### Calculated density, mean nearest-neighbour distance and density of states near the Fermi level for crystals of space group P4/mmm that contain nitrogen

The table lists the density, mean nearest-neighbour distance and density of states near the Fermi level of 11 crystals of space group P4/mmm that contain nitrogen, calculated with r2SCAN in the unnamed plane-wave code.

\begin{tabular}{lrrr}
\hline
crystal & density (g/cm³) & mean nearest-neighbour distance (Å) & DOS within 0.2 eV of the Fermi level (states/eV per atom) \\
\hline
Li5ZrAs2N & 3.507 & 2.2511 & 0.073 \\
Li5HfAs2N & 4.662 & 2.2403 & 0.074 \\
Li5TiAs2N & 3.318 & 2.2046 & 0.105 \\
ZrAlCN & 5.349 & 2.2192 & 0.225 \\
Li5MoAs2N & 4.022 & 2.2248 & 0.348 \\
Hf3TiN4 & 11.884 & 2.1895 & 0.353 \\
Zr3TiN4 & 6.805 & 2.1974 & 0.363 \\
TiTaN2 & 10.560 & 2.1532 & 0.445 \\
ZrRuN2 & 8.295 & 2.2163 & 0.559 \\
ZrMoN2 & 8.068 & 2.2224 & 0.628 \\
NbMo3N4 & 8.837 & 2.1564 & 0.681 \\
\hline
\end{tabular}

For most crystals, the higher the density of states near the Fermi level, the higher the density. ZrMoN2 and Hf3TiN4 go against this. ZrMoN2 has the higher density of states near the Fermi level (0.628 states/eV per atom against 0.353 states/eV per atom), yet its density, 8.068 g/cm³, is lower than that of Hf3TiN4, 11.884 g/cm³. Li5MoAs2N and Hf3TiN4 nearly match in density of states near the Fermi level (0.348 states/eV per atom and 0.353 states/eV per atom), whereas their densities stand clearly apart at 4.022 g/cm³ and 11.884 g/cm³. NbMo3N4 has the highest density of states near the Fermi level in the table (0.681 states/eV per atom), and Li5ZrAs2N has the lowest density of states near the Fermi level (0.073 states/eV per atom).